This report covers 9 crystals of space group R-3. Their mean nearest-neighbour distance, density and band gap were obtained from vdW-DF-C09 calculations carried out with SIESTA 5.4.2. Unlike the other columns, the mean atomic mass needs no calculation. It follows from the formula. Bear in mind that these calculations say nothing about whether every crystal here can be made, and some are known only on paper.

```
crystal    mean nearest-neighbour distance (Å)  density (g/cm³)  mean atomic mass (u)  band gap (eV)
Na2SnH6O6                                 1.25            3.208                  17.8          3.139
VMnB2O6                                   1.52            4.164                  22.3          0.000
NaBrF6                                    2.02            3.481                  27.1          3.288
CaCdC2O6                                  1.51            3.853                  27.3          3.592
Si                                        2.38            2.550                  28.1          0.000
La2ScAlO6                                 2.03            6.179                  44.6          4.302
ZnPtF6                                    1.97            6.569                  46.8          2.162
BaSbO3                                    2.21            6.606                  61.4          0.400
TiFeBi2O6                                 2.06            8.459                  61.8          0.000
```

Sorted from the highest density to the lowest density, the list starts with TiFeBi2O6 at 8.459 g/cm³ and ends with Si at 2.550 g/cm³. If you compare two crystals from the table, the one with the higher density usually also has the higher mean atomic mass. Compare VMnB2O6 with Si. Although VMnB2O6 has a higher density (4.164 g/cm³ versus 2.550 g/cm³), its mean atomic mass is lower (22.3 u versus 28.1 u). Although the atoms of Si are heavier, Si is the less dense of the two because they take up more room: 18.29 Å³ per atom against 8.91 Å³ for VMnB2O6.